Density, lattice parameter a, density of states near the Fermi level and formation energy across crystals of space group P4/nmm that contain germanium

Here we have 9 crystals of space group P4/nmm that contain germanium, and for each one the table lists the density, lattice parameter a, density of states near the Fermi level and formation energy, which we calculated with AM05 in VASP 6.6.1.

| crystal | density (g/cm³) | a (Å) | DOS within 0.2 eV of the Fermi level (states/eV per atom) | formation energy (eV/atom) |
|---|---|---|---|---|
| NiRuGe | 10.05 | 3.5442 | 1.281 | -0.1407 |
| CoPdGe | 10.02 | 3.5586 | 0.982 | -0.3649 |
| NiPdGe | 9.93 | 3.5784 | 0.165 | -0.5209 |
| NiIrGe | 13.76 | 3.5800 | 0.897 | -0.1951 |
| NiPtGe | 13.50 | 3.6136 | 0.156 | -0.4346 |
| TiPdGe | 8.13 | 3.7321 | 0.795 | -0.4778 |
| NbPdGe | 9.26 | 3.7986 | 0.667 | -0.3137 |
| CaZn2Ge2 | 5.56 | 4.2291 | 0.195 | -0.3465 |
| BaMgGe | 4.63 | 4.6357 | 0.110 | -0.5414 |

Among these crystals, NiRuGe has the highest density of states near the Fermi level, 1.281 states/eV per atom, while BaMgGe has the lowest, 0.110 states/eV per atom. There's a tendency here. Where the formation energy is higher, the density of states near the Fermi level is usually higher as well. Against the trend, NbPdGe has a higher formation energy than CoPdGe, -0.3137 eV/atom against -0.3649 eV/atom, and a density of states near the Fermi level that is lower, 0.667 states/eV per atom against 0.982 states/eV per atom.